### Table of band gap and lattice parameter a for crystals with the cubic perovskite structure that contain oxygen

For 7 crystals with the cubic perovskite structure that contain oxygen I computed the band gap and lattice parameter a using rVV10 as implemented in VASP. The values are collected below. The mean atomic mass is determined by the formula and is not a computed result.

```
crystal  band gap (eV)   a (Å)  mean atomic mass (u)
BaSnO3            0.28  4.1941                  60.8
BaSiO3            0.85  3.8457                  42.7
SnPbO3            0.89  4.1352                  74.8
PbTiO3            1.61  3.9770                  60.6
BaTiO3            1.71  4.0360                  46.6
PbZrO3            2.21  4.1968                  69.3
HfPbO3            2.30  4.1637                  86.7
```

In this set the lattice parameter a is smallest for BaSiO3 (3.8457 Å) and largest for PbZrO3 (4.1968 Å). Where the mean atomic mass is higher, the lattice parameter a tends to be larger too, with some exceptions. An exception I find is SnPbO3, whose mean atomic mass (74.8 u) is higher than that of BaSnO3 (60.8 u) while its lattice parameter a (4.1352 Å) is smaller than that of BaSnO3 (4.1941 Å). HfPbO3 and PbZrO3 are another exception: HfPbO3 has the higher mean atomic mass (86.7 u against 69.3 u), yet its lattice parameter a is smaller (4.1637 Å against 4.1968 Å).